**Computed change in volume per atom and maximum gap near the Fermi level for point defects in crystals that contain oxygen**

For 14 point defects in crystals that contain oxygen, the change in volume per atom and maximum gap near the Fermi level were calculated with optPBE-vdW using VASP. The results are tabulated below.

```json
[
  {"crystal": "Y2ZnNiO6", "crystal structure": "R-3", "defect": "Al-doped, cell of 40 atoms", "change in volume (%)": -1.23, "max. gap near the Fermi level (eV)": 0.829},
  {"crystal": "WO3", "crystal structure": "P4/nmm", "defect": "Rh-doped, cell of 32 atoms", "change in volume (%)": -0.45, "max. gap near the Fermi level (eV)": 0.865},
  {"crystal": "CaWO4", "crystal structure": "I4_1/a", "defect": "Mo-doped, cell of 24 atoms", "change in volume (%)": -0.17, "max. gap near the Fermi level (eV)": 3.566},
  {"crystal": "Li3PO4", "crystal structure": "Pmn2_1", "defect": "N-doped, cell of 32 atoms", "change in volume (%)": 1.06, "max. gap near the Fermi level (eV)": 4.341},
  {"crystal": "SiO2", "crystal structure": "I-42d", "defect": "12.5% Fe", "change in volume (%)": 1.43, "max. gap near the Fermi level (eV)": 2.408},
  {"crystal": "ZnO", "crystal structure": "zinc blende", "defect": "Ag-doped, cell of 32 atoms", "change in volume (%)": 1.84, "max. gap near the Fermi level (eV)": 0.443},
  {"crystal": "MgO", "crystal structure": "rock salt", "defect": "Ge-doped, cell of 54 atoms", "change in volume (%)": 1.90, "max. gap near the Fermi level (eV)": 2.846},
  {"crystal": "BaAl2O4", "crystal structure": "P6_322", "defect": "8.33% Pb", "change in volume (%)": 2.50, "max. gap near the Fermi level (eV)": 2.554},
  {"crystal": "SnO2", "crystal structure": "P4_2/mnm", "defect": "Y-doped, cell of 24 atoms", "change in volume (%)": 3.42, "max. gap near the Fermi level (eV)": 1.063},
  {"crystal": "AlAgO2", "crystal structure": "Pna2_1", "defect": "S-doped, cell of 32 atoms", "change in volume (%)": 3.53, "max. gap near the Fermi level (eV)": 0.586},
  {"crystal": "ScVO4", "crystal structure": "I4_1/a", "defect": "Bi-doped, cell of 24 atoms", "change in volume (%)": 4.32, "max. gap near the Fermi level (eV)": 1.548},
  {"crystal": "SrO", "crystal structure": "rock salt", "defect": "As-doped, cell of 32 atoms", "change in volume (%)": 5.26, "max. gap near the Fermi level (eV)": 2.199},
  {"crystal": "GeO2", "crystal structure": "Pbcn", "defect": "Se-doped, cell of 24 atoms", "change in volume (%)": 9.21, "max. gap near the Fermi level (eV)": 0.330},
  {"crystal": "CaSiO3", "crystal structure": "cubic perovskite", "defect": "Bi-doped, cell of 40 atoms", "change in volume (%)": 9.26, "max. gap near the Fermi level (eV)": 3.467}
]
```

The change in volume per atom was largest for Bi-doped CaSiO3 (9.26 %) and smallest for Al-doped Y2ZnNiO6 (-1.23 %). The change in volume per atom and the maximum gap near the Fermi level did not follow each other in any clear way here. Although the change in volume per atom was almost equal for Se-doped GeO2 and Bi-doped CaSiO3 (9.21 %, 9.26 %), the maximum gap near the Fermi level was 0.330 eV for Se-doped GeO2 and 3.467 eV for Bi-doped CaSiO3.